Computed formation energies for crystals that contain nitrogen

Computed with optB88-vdW (SIESTA 5.4.2): formation energies for 15 crystals that contain nitrogen. Mean atomic masses are from the formulas, not from the runs. Not all of these crystals are known to be makeable, and some exist only as calculations. These results don't settle that.

```
crystal      structure  mean atomic mass (u)  formation energy (eV/atom)
ZrGePb2N4           Cm                  79.3                      −0.490
TaMoN2            Imm2                  76.2                      −1.161
Zr2HfMoN4           Cm                  64.1                      −1.561
Ga3InB2N6         P3m1                  35.8                      −0.471
WMoN2            P-3m1                  77.0                      −0.687
TaSbN2O           Fmmm                  69.3                      −1.088
AgH2N         P4_2/ncm                  31.0                       0.103
Zn2InPN4           I-4                  41.6                      −0.571
Hf2GeN4             Pm                  69.4                      −1.276
InAuNCl            R3m                  90.3                       0.042
AlB2N3            Fmm2                  15.1                      −1.393
AlN        zinc blende                  20.5                      −1.818
InN          rock salt                  64.4                       0.022
AlGaInN3          P3m1                  42.3                      −0.804
WMo3N4           P-3m1                  66.0                      −0.728
```

The highest formation energy belongs to AgH2N (0.103 eV/atom) and the lowest to AlN (−1.818 eV/atom). In this set, the mean atomic mass shows no clear trend with the formation energy. Split the table: the 3 crystals that contain aluminium average −1.338 eV/atom in formation energy, the others −0.655 eV/atom.